Crystals of four elements: calculated elastic constant C33 and elastic constant C13

Using MACE with MACE-MPA-0, the elastic constant C33 and elastic constant C13 were calculated for 10 crystals of four elements, and the table below presents them side by side. Unlike the other columns, the mean atomic mass is not computed from the calculations. It is fixed by the formula alone.

| crystal | mean atomic mass (u) | C33 (GPa) | C13 (GPa) |
|---|---|---|---|
| Ti2ZnCuO6 (R3) | 32 | 231.32 | 113.9 |
| La4Zr2HfO12 (R-3) | 58 | 149.21 | 89.7 |
| MnCoTeSe (P3m1) | 80 | 80.03 | 47.9 |
| Ni2CuTeO6 (R3) | 40 | 264.97 | 110.0 |
| YTiSO2 (P4/mmm) | 40 | 164.72 | 61.6 |
| K2Na2Br2O (I4/mmm) | 43 | 54.84 | 12.3 |
| BaAl2SnO6 (P4/mmm) | 41 | 279.96 | 112.8 |
| YGaIn2O6 (P-6m2) | 48 | 214.15 | 91.2 |
| Co2PdIrSi8 (P4/mmm) | 53 | 198.09 | 147.2 |
| Zr2HfTaO8 (I-42m) | 56 | 346.65 | 93.0 |

The elastic constant C33 ranges from 54.84 GPa for K2Na2Br2O up to 346.65 GPa for Zr2HfTaO8, so these two crystals mark the lowest and the highest elastic constant C33 in the table. The table suggests that the elastic constant C13 follows the elastic constant C33 in the same direction, so that a higher elastic constant C33 generally goes along with a higher elastic constant C13. Compare Zr2HfTaO8 with Co2PdIrSi8: Zr2HfTaO8 has the higher elastic constant C33, 346.65 GPa against 198.09 GPa, while its elastic constant C13 of 93.0 GPa is lower than the 147.2 GPa of Co2PdIrSi8.